Density of states near the Fermi level and work function of films with (111) faces that contain titanium

For 7 films with (111) faces that contain titanium I computed the density of states near the Fermi level and work function using PBEsol as implemented in Quantum ESPRESSO 7.5. The values are collected below.

| crystal | crystal structure | film | DOS within 0.2 eV of the Fermi level (states/eV per atom) | work function (eV) |
|---|---|---|---|---|
| TiPt3(111) | Cu3Au type | 13.5 Å | 0.400 | 5.327 |
| TiPd3(111) | Cu3Au type | 8.9 Å | 0.462 | 5.108 |
| Ti4Ni3Cu2(111) | – | 10 Å, Cu at the surface | 1.122 | 4.875 |
| Ti4Ta2Ni3(111) | – | 10 Å, Ta at the surface | 1.865 | 3.513 |
| LaMgTi2(111) | – | 9 Å, Ti at the surface | 1.408 | 3.423 |
| TiW3(111) | – | 7 Å, Ti at the surface | 1.147 | 3.414 |
| Ti2Ni(111) | antifluorite | 6.7 Å | 1.992 | 3.026 |

Ti2Ni(111) has the highest density of states near the Fermi level in the table, 1.992 states/eV per atom, and TiPt3(111) the lowest, 0.400 states/eV per atom. I see the density of states near the Fermi level and the work function moving in opposite directions in most cases: a crystal with a higher density of states near the Fermi level usually has a smaller work function. Ti4Ta2Ni3(111) does not fit this: its density of states near the Fermi level is higher than that of TiW3(111) (1.865 states/eV per atom against 1.147 states/eV per atom), yet its work function is larger (3.513 eV against 3.414 eV). Mean density of states near the Fermi level: 1.660 states/eV per atom over the 3 crystals that contain nickel, 0.854 states/eV per atom over the rest.